Table of minimum direct gaps, crystals of space group R-3m

Calculation setup: WC, code FLEUR. The table gives minimum direct gaps for 7 crystals of space group R-3m. Before these calculations, all crystal structures were relaxed with PBEsol. Unlike the other columns, mean atomic mass follows from the formula and was not calculated.

| crystal | mean atomic mass (u) | minimum direct gap (eV) |
|---|---|---|
| CdPb3Se4 | 131.2 | 0.316 |
| CsICl2 | 82.7 | 2.482 |
| CsLuCl4 | 74.9 | 4.834 |
| Li4AsCl | 23.0 | 0.338 |
| Li4PCl | 15.7 | 0.688 |
| Li4NCl | 12.9 | 1.904 |
| B | 10.8 | 1.683 |

Of all entries, CsLuCl4 has the largest minimum direct gap, at 4.834 eV. CdPb3Se4 has the smallest, at 0.316 eV. I see no consistent connection between minimum direct gap and mean atomic mass in these data.